Here we compare 12 crystals that contain tantalum. For each, the table gives the formation energy, density of states near the Fermi level and mean nearest-neighbour distance. These were calculated with BEEF-vdW, using VASP.

\begin{tabular}{lrrrr}
\hline
crystal & structure & formation energy (eV/atom) & DOS within 0.2 eV of the Fermi level (states/eV per atom) & mean nearest-neighbour distance (Å) \\
\hline
TaAl2N3O & Immm & -0.4441 & 0.28 & 1.866 \\
TaNbVN3 & P-6 & -1.0029 & 0.27 & 2.065 \\
ZrTaVN3 & P-6 & -1.0436 & 0.39 & 2.125 \\
TaW2CN2 & Cm & -0.4539 & 0.33 & 2.198 \\
TiTaSi4 & F222 & -0.4936 & 0.27 & 2.545 \\
TaVGe & P4/nmm & -0.3350 & 0.62 & 2.594 \\
Ta3NbSi2 & Fmm2 & -0.5689 & 0.60 & 2.610 \\
TaAlCu & Imma & -0.2557 & 0.55 & 2.622 \\
TaWGe & P4/nmm & 0.0168 & 0.69 & 2.654 \\
Ta3Pd2 & I4/mmm & -0.2703 & 0.71 & 2.773 \\
Ta2Ru & I4/mmm & -0.2957 & 0.92 & 2.774 \\
TaPd & P4/mmm & -0.2263 & 0.80 & 2.829 \\
\hline
\end{tabular}

Of all crystals in the table, TaPd has the largest mean nearest-neighbour distance, at 2.829 Å. The smallest mean nearest-neighbour distance belongs to TaAl2N3O, at 1.866 Å. Crystals with a higher density of states near the Fermi level mostly have a larger mean nearest-neighbour distance as well. This is a tendency, not a strict rule. An exception appears with ZrTaVN3 and TiTaSi4. Of the two, ZrTaVN3 has the higher density of states near the Fermi level: 0.39 states/eV per atom versus 0.27 states/eV per atom. Its mean nearest-neighbour distance, however, is smaller: 2.125 Å versus 2.545 Å. We see the same break with TaVGe and TaAlCu. For TaVGe, the density of states near the Fermi level is 0.62 states/eV per atom. For TaAlCu, it is 0.55 states/eV per atom. So TaVGe has the higher density of states near the Fermi level of the two. Still, its mean nearest-neighbour distance is smaller: 2.594 Å for TaVGe and 2.622 Å for TaAlCu.